Crystals that contain phosphorus: transverse speed of sound, estimated Vickers hardness and mean nearest-neighbour distance

This table lists 9 crystals that contain phosphorus with their transverse speed of sound, estimated Vickers hardness and mean nearest-neighbour distance. All values were calculated with PBE in the unnamed plane-wave code.

\begin{tabular}{lrrr}
\hline
crystal & transverse speed of sound (km/s) & estimated Vickers hardness (GPa) & mean nearest-neighbour distance (Å) \\
\hline
In4P3N (P-43m) & 2.546 & 4.9 & 2.38 \\
Al6Sb3As2P (Cm) & 3.017 & 5.1 & 2.50 \\
Al3InSb2P2 (Cm) & 2.901 & 5.0 & 2.49 \\
Ga3AsP2 (P3m1) & 3.286 & 7.2 & 2.40 \\
In6SbAs2P3 (P31m) & 2.248 & 3.8 & 2.63 \\
Ga7Sb3As2P2 (P1) & 2.720 & 5.6 & 2.48 \\
In4SbAsP2 (Amm2) & 2.240 & 3.8 & 2.64 \\
Ga3InAs2P2 (Fmm2) & 2.911 & 6.0 & 2.44 \\
In4SbAsP2 (R3m) & 2.186 & 3.6 & 2.63 \\
\hline
\end{tabular}

Crystals with a larger mean nearest-neighbour distance mostly have a lower estimated Vickers hardness, though not every pair follows this. Not every pair follows this. Ga7Sb3As2P2 has a larger mean nearest-neighbour distance than In4P3N, 2.48 Å against 2.38 Å, yet its estimated Vickers hardness is higher: 5.6 GPa against 4.9 GPa. At the top end of the mean nearest-neighbour distance range stands In4SbAsP2 (Amm2) with 2.64 Å. The bottom end is In4P3N with 2.38 Å. As with any set of calculations of this kind, it remains open whether every crystal can be made. Some are known only on paper.